### Calculated values of work function and surface energy for films with (001) faces that contain nitrogen

The work function and surface energy of 9 films with (001) faces that contain nitrogen are listed in the table below. All values were calculated with PBEsol in VASP.

```json
[
  {"crystal": "Sc2InN3(001)", "crystal structure": "Immm", "film": "4.8 Å", "work function (eV)": 3.714, "surface energy (J/m²)": 3.1},
  {"crystal": "HfTi2N3(001)", "crystal structure": "Immm", "film": "4.6 Å", "work function (eV)": 3.510, "surface energy (J/m²)": 3.1},
  {"crystal": "Ti3Nb2N5(001)", "crystal structure": "Immm", "film": "7.6 Å", "work function (eV)": 3.502, "surface energy (J/m²)": 2.8},
  {"crystal": "TaNb2CN2(001)", "crystal structure": "Immm", "film": "9.4 Å", "work function (eV)": 3.480, "surface energy (J/m²)": 2.0},
  {"crystal": "HfTi4N5(001)", "crystal structure": "Immm", "film": "7.6 Å", "work function (eV)": 3.078, "surface energy (J/m²)": 3.0},
  {"crystal": "Ti7C2N5(001)", "crystal structure": "C2/m", "film": "13.2 Å", "work function (eV)": 3.054, "surface energy (J/m²)": 2.5},
  {"crystal": "TiNbN2(001)", "crystal structure": "I4_1/amd", "film": "8.6 Å", "work function (eV)": 2.945, "surface energy (J/m²)": 1.5},
  {"crystal": "Zr3CN2(001)", "crystal structure": "Immm", "film": "4.9 Å", "work function (eV)": 2.673, "surface energy (J/m²)": 2.8},
  {"crystal": "ZrN(001)", "crystal structure": "rock salt", "film": "15.9 Å", "work function (eV)": 2.338, "surface energy (J/m²)": 1.6}
]
```

- A broad positive relation between work function and surface energy is seen: the crystals with a larger work function mostly show a higher surface energy.
- Counter to the trend, TaNb2CN2(001) shows a surface energy of 2.0 J/m², which is lower than the 2.8 J/m² found for Zr3CN2(001), even though TaNb2CN2(001) has the larger work function (3.480 eV against 2.673 eV).
- For the remaining crystals the mean surface energy is 2.7 J/m², whereas for the 3 crystals that contain niobium it is 2.1 J/m².